The mean nearest-neighbour distances of crystals that contain boron

For 15 crystals that contain boron, the following table gives the mean nearest-neighbour distances as calculated with rev-vdW-DF2 in VASP. The formula fixes the mean atomic mass, so this column does not depend on the calculations.

\begin{tabular}{lrr}
\hline
crystal & mean nearest-neighbour distance (Å) & mean atomic mass (u) \\
\hline
AlB2N3 (P-3m1) & 1.5950 & 15.10 \\
Al2B4PN5 (Amm2) & 1.5563 & 16.52 \\
B2PN (C2/m) & 1.5620 & 16.65 \\
ScB3N4 (P-6m2) & 1.6575 & 16.68 \\
ScBN2 (P-6m2) & 1.8342 & 20.95 \\
ScB5P6 (Amm2) & 1.9078 & 23.74 \\
B3SbN4 (C2/m) & 1.5376 & 26.28 \\
InB2N3 (P-6m2) & 1.7705 & 29.74 \\
Al2B4As3N3 (Amm2) & 1.7047 & 30.33 \\
B2SbN (P-6m2) & 1.9414 & 39.35 \\
B2SbN (C2/m) & 1.7013 & 39.35 \\
Al3B5As8 (Pm) & 2.0810 & 45.90 \\
Ga2InB3As6 (P3m1) & 2.2953 & 61.35 \\
AlB7Sb8 (Pmm2) & 2.1983 & 67.30 \\
BTe (R-3m) & 1.9935 & 69.20 \\
\hline
\end{tabular}

The table shows a general tendency for the mean nearest-neighbour distance to increase along with the mean atomic mass, although not in every case. B2SbN (C2/m) and ScB5P6 go against this tendency: B2SbN (C2/m) has the higher mean atomic mass (39.35 u against 23.74 u), yet its mean nearest-neighbour distance is smaller (1.7013 Å against 1.9078 Å).

The same happens for B3SbN4 and AlB2N3. Here B3SbN4 has the higher mean atomic mass of the two, 26.28 u against 15.10 u for AlB2N3, and yet its mean nearest-neighbour distance is smaller, at 1.5376 Å compared with 1.5950 Å. The mean nearest-neighbour distance is largest for Ga2InB3As6, at 2.2953 Å, and smallest for B3SbN4, at 1.5376 Å.